**Point defects in crystals that contain silicon: maximum gap near the Fermi level and maximum atomic spin moment**

The table below lists the maximum gap near the Fermi level and maximum atomic spin moment of 10 point defects in crystals that contain silicon, all calculated with r2SCAN+rVV10 in VASP. The geometries used here come from an earlier relaxation with PBE.

```
crystal    crystal structure                                      defect  max. gap near the Fermi level (eV)  max. spin moment of an atom (μB)
TiSiO4                  Cmmm                  Nb-doped, cell of 24 atoms                               1.115                              0.31
Si2GeN4                   Cc                  Bi-doped, cell of 28 atoms                               1.489                              0.19
HfSiGe2O8                 P2  Ge vacancy (site 2 of 2), cell of 23 atoms                               2.518                              0.66
SiGe5N8                  I-4                                      10% Bi                               0.374                              0.14
Si3GeC4                P-43m                  Li-doped, cell of 32 atoms                               0.947                              0.31
Si3GeO8                 C2/m                  Ag-doped, cell of 36 atoms                               3.012                              0.38
SiGeO4                  Pnc2                  Ga-doped, cell of 24 atoms                               3.594                              0.15
Si3N4                  I-43d                   B-doped, cell of 28 atoms                               4.131                              0.08
Si5GeN8                   Pm                  Bi-doped, cell of 42 atoms                               1.785                              0.20
Y2SiGeO7                  Cm                   N-doped, cell of 33 atoms                               2.571                              0.58
```

Looking at the maximum gap near the Fermi level, the extremes are B-doped Si3N4 at 4.131 eV and SiGe5N8 with 10% Bi at 0.374 eV. Sorting by maximum gap near the Fermi level tells little about the maximum atomic spin moment here, as the two do not appear to be related.